The table lists the maximum atomic spin moment and maximum gap near the Fermi level of 10 point defects in crystals that contain nitrogen, calculated with r2SCAN in GPAW. The calculations were performed on structures relaxed beforehand with PBE.

```
crystal    crystal structure                                                               defect  max. spin moment of an atom (μB)  max. gap near the Fermi level (eV)
BN                     I-4m2   N vacancy, −2% biaxial strain in the (001) plane, cell of 31 atoms                             0.052                               2.711
InAlN2                Pmc2_1  Cd-doped, +0.8% biaxial strain in the (001) plane, cell of 32 atoms                             0.123                               1.332
GaAlN2                  R-3m                                                              12.5% C                             0.176                               1.619
AlGa2N3                 P3m1                                            C-doped, cell of 24 atoms                             0.178                               2.164
Zn2GeSnN4                 Pc                                                              12.5% C                             0.191                               0.595
Si3Ge3N8                  Pm                                                              12.5% C                             0.244                               1.485
AlGa5N6                   Cm                           Ga vacancy (site 4 of 5), cell of 35 atoms                             0.256                               1.369
Ga5InN6                 P3m1                           Ga vacancy (site 5 of 5), cell of 35 atoms                             0.281                               0.303
SiGe5N8                   Pm                           Ge vacancy (site 1 of 5), cell of 27 atoms                             0.398                               1.296
Li4IN                   R-3m                                                               25% Ni                             0.822                               0.719
```

Among these crystals, the N vacancy in BN has the largest maximum gap near the Fermi level (2.711 eV) and the Ga vacancy in Ga5InN6 the smallest maximum gap near the Fermi level (0.303 eV). Maximum gap near the Fermi level and maximum atomic spin moment are negatively correlated in this set: crystals whose maximum gap near the Fermi level is larger mostly have a smaller maximum atomic spin moment. One exception concerns C-doped AlGa2N3 and Cd-doped InAlN2. The maximum gap near the Fermi level is larger for C-doped AlGa2N3 (2.164 eV) than for Cd-doped InAlN2 (1.332 eV), whereas the maximum atomic spin moment is larger for C-doped AlGa2N3 (0.178 μB) than for Cd-doped InAlN2 (0.123 μB). The tendency is also not followed by the Ga vacancy in AlGa5N6 relative to Zn2GeSnN4 with 12.5% C. The maximum gap near the Fermi level is larger for the Ga vacancy in AlGa5N6 (1.369 eV) than for Zn2GeSnN4 with 12.5% C (0.595 eV), whereas the maximum atomic spin moment is larger for the Ga vacancy in AlGa5N6 (0.256 μB) than for Zn2GeSnN4 with 12.5% C (0.191 μB).